**Table of distance to the site's neighbours and change in volume per atom: point defects in crystals that contain sulfur**

Using UPET at the PET-OMat-S level, I obtained the distance to the site's neighbours and change in volume per atom of 15 point defects in crystals that contain sulfur, as listed below.

| crystal | crystal structure | defect | mean distance to neighbours (Å) | change in volume (%) |
|---|---|---|---|---|
| VTl2CS | P-6m2 | N-doped, cell of 35 atoms | 1.9701 | -0.1 |
| Sn2SeS3 | R-3m | Te-doped, cell of 24 atoms | 2.9147 | 2.7 |
| Hf2CS | R-3m | Br-doped, cell of 28 atoms | 2.8063 | 1.9 |
| SnPbSeS | Pmm2 | 12.5% Ga | 2.9784 | -1.6 |
| Mg6SeS5 | P3m1 | As-doped, cell of 48 atoms | 2.5638 | 0.2 |
| Cu2ZnSnS4 | I-4 | Au-doped, cell of 32 atoms | 2.4929 | 1.7 |
| BeCd3Se2S2 | Cmm2 | Ga-doped, cell of 32 atoms | 2.4100 | 2.3 |
| ReMoTe2S2 | Imm2 | 12.5% P | 2.3763 | 0.2 |
| TiSn3S8 | R-3m | Sb-doped, cell of 24 atoms | 2.6172 | 0.5 |
| InS | Pnnm | 12.5% As | 2.6434 | -0.8 |
| ZnS | P6_3mc | C-doped, cell of 32 atoms | 2.0468 | -2.2 |
| Zn7TeSe2S4 | R3m | In-doped, cell of 42 atoms | 2.6273 | 1.8 |
| Al2CS | R3m | 12.5% Ge | 2.0019 | 0.0 |
| ZnCdCu4Sn2S8 | P-42m | Sb-doped, cell of 32 atoms | 2.5702 | 0.8 |
| Cd8Te3Se4S | P3m1 | 4.17% Au | 2.6771 | -0.4 |

The distance to the site's neighbours and the change in volume per atom do not appear to be related in any clear way here. Among these crystals, the distance to the site's neighbours of SnPbSeS with 12.5% Ga is largest, at 2.9784 Å, while that of N-doped VTl2CS is smallest, at 1.9701 Å.